## Comparison of sheets that contain selenium by density of states near the Fermi level and mean nearest-neighbour distance

For 15 sheets that contain selenium, the table gives the density of states near the Fermi level and mean nearest-neighbour distance. These are calculated values, obtained with rev-vdW-DF2 in VASP 6.6.1.

```
crystal,form,DOS within 0.2 eV of the Fermi level (states/eV per atom),mean nearest-neighbour distance (Å)
GaSbTeSe2,single layer,0.148,2.7094
Hf2TiSe6,2 layers,0.160,2.6130
HfSnSe2S2,single layer,0.201,2.6154
Zr3Te2Se4,single layer,0.204,2.7405
TiSnSe2S2,single layer,0.211,2.5106
HfTeSe,single layer,0.255,2.7412
TiPtTeSe3,single layer,0.273,2.5174
NbSnSe4,single layer,0.452,2.6329
VSnSe2S2,single layer,0.457,2.4490
MnSeS,2 layers,0.462,2.3604
CrTeSe,single layer,0.553,2.5410
TaMoSe2S2,3 layers,0.575,2.4753
Fe2NiSe3,single layer,0.637,2.2878
NbMoSe4,single layer,0.693,2.5597
CuSe,3 layers,0.721,2.4365
```

The mean nearest-neighbour distance spans a range from 2.2878 Å for Fe2NiSe3 up to 2.7412 Å for HfTeSe, which mark the smallest and largest values in the set. As a rough rule in this set, the higher the density of states near the Fermi level, the smaller the mean nearest-neighbour distance, with some pairs breaking the pattern.

NbMoSe4 runs against this trend. Its density of states near the Fermi level is higher than that of VSnSe2S2 (0.693 states/eV per atom against 0.457 states/eV per atom), yet its mean nearest-neighbour distance is larger (2.5597 Å against 2.4490 Å). Likewise, HfTeSe has a higher density of states near the Fermi level than Hf2TiSe6 (0.255 states/eV per atom and 0.160 states/eV per atom), while its mean nearest-neighbour distance of 2.7412 Å is larger than the 2.6130 Å found for Hf2TiSe6.